The table lists the electron affinity, ionisation energy and minimum direct gap of 12 films that contain titanium, calculated with LDA in CP2K. Before these calculations, the structures were relaxed with PBEsol.

```
crystal           crystal structure    film  electron affinity (eV)  ionisation energy (eV)  minimum direct gap (eV)
TiGe2O6(001)                     C2  17.3 Å                   4.684                     8.5                    3.863
TiO2(010)                      Pbca   9.2 Å                   5.692                     8.2                    2.503
TiGeO4(010)                    Cmmm  12.9 Å                   6.890                     8.1                    1.189
ZrTiO4(010)                      Pc   9.9 Å                   4.416                     7.9                    3.572
Rb2TiCl6(111)                 Fm-3m   5.7 Å                   4.747                     6.9                    2.200
KLaTi2O6(100)                 I-42m  10.9 Å                   4.135                     6.5                    2.345
La2MgTiO6(010)               P2_1/c   8.4 Å                   3.178                     6.2                    3.047
ZrTiPb2O6(010)                 Amm2   8.0 Å                   3.159                     5.7                    2.704
TiSiN2O(010)                     Cc   8.7 Å                   3.714                     5.4                    1.733
TiAlBi2O6(11-20)                R-3  11.1 Å                   4.051                     5.0                    0.989
Ti2N2O(010)                  Cmc2_1   9.0 Å                   2.876                     4.9                    2.107
KLaTiO4(100)                 P4/nmm   5.7 Å                   2.283                     4.6                    2.432
```

A larger electron affinity generally goes with a higher ionisation energy. Compare TiGeO4(010) with TiGe2O6(001): the electron affinity is 6.890 eV and 4.684 eV, so TiGeO4(010) has the larger electron affinity. The ionisation energy of TiGeO4(010) (8.1 eV) is nevertheless lower than that of TiGe2O6(001) (8.5 eV). Highest value of electron affinity: TiGeO4(010), 6.890 eV. Lowest value: KLaTiO4(100), 2.283 eV.